Crystals that contain hafnium compared by density, transverse speed of sound and elastic constant C11

This table holds density, transverse speed of sound and elastic constant C11 for 12 crystals that contain hafnium. The values come from r2SCAN+rVV10 calculations in the unnamed plane-wave code. No calculation enters the mean atomic mass, which follows from the formula.

```
crystal             density (g/cm³)  transverse speed of sound (km/s)  mean atomic mass (u)  C11 (GPa)
MgHfAl2O6 (P4/mmm)             6.24                               4.6                    35     441.65
CaHfAl2O6 (P4/mmm)             6.37                               4.9                    37     421.08
SrHfAl2O6 (P4/mmm)             6.99                               4.7                    42     394.94
HfAl2SnO6 (P4/mmm)             7.46                               4.3                    45     383.47
Sr2HfGeO6 (Fm-3m)              7.10                               4.1                    52     352.46
HfAl2PbO6 (P4/mmm)             8.85                               3.9                    54     379.80
MgHf2ZnO6 (R3)                 7.91                               2.9                    54     314.05
Sr2HfPbO6 (Fm-3m)              7.60                               3.3                    66     303.48
HfTiPb2O6 (P4mm)               9.15                               2.5                    74     278.38
Lu2Hf2O7 (Fd-3m)               9.86                               3.3                    74     348.92
HfN (rock salt)               13.89                               3.5                    96     634.66
HfIr3 (Cu3Au type)            20.66                               2.9                   189     462.03
```

The highest transverse speed of sound belongs to CaHfAl2O6, the lowest to HfTiPb2O6. Where the transverse speed of sound is higher, the mean atomic mass is mostly lower.

HfN runs against this: its transverse speed of sound is higher than that of MgHf2ZnO6 (3.5 km/s against 2.9 km/s), but its mean atomic mass is higher (96 u against 54 u). Series with one element replaced down its group: MgHfAl2O6 4.6 km/s, CaHfAl2O6 4.9 km/s, SrHfAl2O6 4.7 km/s. The transverse speed of sound does not change monotonically. The 5 crystals that contain aluminium have a mean transverse speed of sound of 4.5 km/s, the others one of 3.2 km/s.